Crystals that contain germanium and their volume per atom and formation energy

For 12 crystals that contain germanium, the table gives the volume per atom and formation energy. The calculations used rev-vdW-DF2 as implemented in VASP.

\begin{tabular}{lrr}
\hline
crystal & volume per atom (Å³) & formation energy (eV/atom) \\
\hline
Si4Ge2PbC3 (R3m) & 15.26 & 0.13 \\
SiGe5Sn4 (Imm2) & 28.14 & 0.07 \\
Ga2Ge2Te5 (P-3m1) & 27.16 & -0.13 \\
Ge4Te3S (Pm) & 26.35 & -0.14 \\
InGeBi3Te7 (P3m1) & 32.66 & -0.20 \\
In2GeTe3S (R3m) & 27.79 & -0.28 \\
MgGeTe3 (Pm) & 30.03 & -0.28 \\
Sc2GeTe2S2 (R3m) & 26.29 & -0.55 \\
ScGe2SbSe5 (P3m1) & 24.12 & -0.65 \\
Ge3SnI8 (P3m1) & 36.86 & -0.69 \\
CuGeO2 (Cmc2\_1) & 11.70 & -0.93 \\
ZnGeO2 (Pnma) & 15.99 & -1.17 \\
\hline
\end{tabular}

Of all entries, Si4Ge2PbC3 has the highest formation energy (0.13 eV/atom). ZnGeO2 has the lowest (-1.17 eV/atom). The formation energy shows no clear trend with the volume per atom.